The density of states near the Fermi level, degree of spin polarisation near the Fermi level and net spin moment per atom given here for 13 crystals of space group P2/m are computed values. They come from PBE calculations carried out with FLEUR. The crystal structures were relaxed beforehand with PBEsol. Unlike the other columns, the mean atomic mass is not computed. It is fixed by the composition.

```
crystal    DOS within 0.2 eV of the Fermi level (states/eV per atom)  degree of spin polarisation (%)  mean atomic mass (u)  net moment per atom (μB)
Fe5Co2Ni3                                                       0.95                               40                    57                       1.7
MnFe4Pt5                                                        0.74                               25                   125                       1.7
FeCo2Pt                                                         0.89                               61                    92                       1.6
Fe2NiPt                                                         0.84                               48                    91                       1.6
FeCoNiPt                                                        0.85                               56                    92                       1.4
CoAg                                                            1.04                               71                    83                       0.8
Ni5Pd                                                           1.60                               79                    67                       0.6
Co2CuAg3                                                        0.88                               66                    84                       0.6
AlCo2Ag3                                                        0.99                               61                    78                       0.3
VPtTe4                                                          0.56                               45                   126                       0.3
Li2TiNiS4                                                       0.51                               26                    31                       0.1
MnFeB8                                                          0.19                               12                    20                       0.0
VFeB8                                                           0.26                               29                    19                       0.0
```

Of all crystals listed, Ni5Pd has the highest degree of spin polarisation near the Fermi level (79 %). MnFeB8 has the lowest degree of spin polarisation near the Fermi level (12 %). There is a tendency for density of states near the Fermi level and degree of spin polarisation near the Fermi level to move in the same direction. Crystals with a higher density of states near the Fermi level mostly show a higher degree of spin polarisation near the Fermi level.

The trend does not hold for Fe5Co2Ni3 and FeCoNiPt. Fe5Co2Ni3 has a higher density of states near the Fermi level than FeCoNiPt (0.95 states/eV per atom and 0.85 states/eV per atom). Its degree of spin polarisation near the Fermi level of 40 % is still lower than the 56 % of FeCoNiPt. The tendency also fails for MnFe4Pt5 compared with VFeB8. The density of states near the Fermi level is 0.74 states/eV per atom for MnFe4Pt5 and 0.26 states/eV per atom for VFeB8, so MnFe4Pt5 has the higher density of states near the Fermi level. The degree of spin polarisation near the Fermi level is 25 % for MnFe4Pt5 and 29 % for VFeB8, so that of MnFe4Pt5 is lower. Averaged over the 3 crystals that contain silver, the degree of spin polarisation near the Fermi level is 66 %. Averaged over the rest, it is 42 %.